I ran CHGNet 0.3.0+D3(BJ) calculations in the chgnet package for 15 crystals that contain zirconium and collected their volume per atom and density in the table below. Mean atomic mass is taken from the formula and is not an output of the runs.

| crystal | mean atomic mass (u) | volume per atom (Å³) | density (g/cm³) |
|---|---|---|---|
| ZrTiCl8 (P2) | 42 | 24.875 | 2.82 |
| ZrHfTeSeS2 (Pm) | 90 | 24.298 | 6.16 |
| ZrHf3S8 (C2/m) | 74 | 22.095 | 5.53 |
| ZrBrN (Pmmn) | 62 | 21.502 | 4.77 |
| ZrTiS4 (P-3m1) | 45 | 20.477 | 3.61 |
| ZrHfS4 (P2_1/m) | 66 | 19.673 | 5.60 |
| BaZrO3 (cubic perovskite) | 55 | 15.150 | 6.06 |
| PbZrO3 (Amm2) | 69 | 14.972 | 7.68 |
| BaSrZr2O6 (Imm2) | 50 | 14.633 | 5.71 |
| Ce2ZrO6 (P-3m1) | 52 | 12.637 | 6.82 |
| ZrHfW2O10 (P1) | 57 | 12.598 | 7.51 |
| ZrHfO4 (P2_1) | 56 | 11.745 | 7.86 |
| ZrHfO4 (Pmmn) | 56 | 11.245 | 8.21 |
| ZrHfO4 (P-4m2) | 56 | 11.241 | 8.22 |
| ZrHf2TiO8 (I-4) | 52 | 10.961 | 7.88 |

I get the largest volume per atom for ZrTiCl8, at 24.875 Å³, and the smallest volume per atom for ZrHf2TiO8, at 10.961 Å³. Sorting by density roughly reverses the order by volume per atom, since higher densities tend to come with smaller volumes per atom. I note ZrHfTeSeS2 against ZrTiS4 as an exception: the density is 6.16 g/cm³ vs. 3.61 g/cm³, so the density of ZrHfTeSeS2 is higher, while its volume per atom, 24.298 Å³, is larger than the 20.477 Å³ I get for ZrTiS4. Density is mean atomic mass divided by volume per atom. For ZrHfTeSeS2 the volume per atom is larger than for ZrTiS4, but the mean atomic mass is higher as well, 90 u against 45 u. This outweighs the volume, so ZrHfTeSeS2 comes out denser.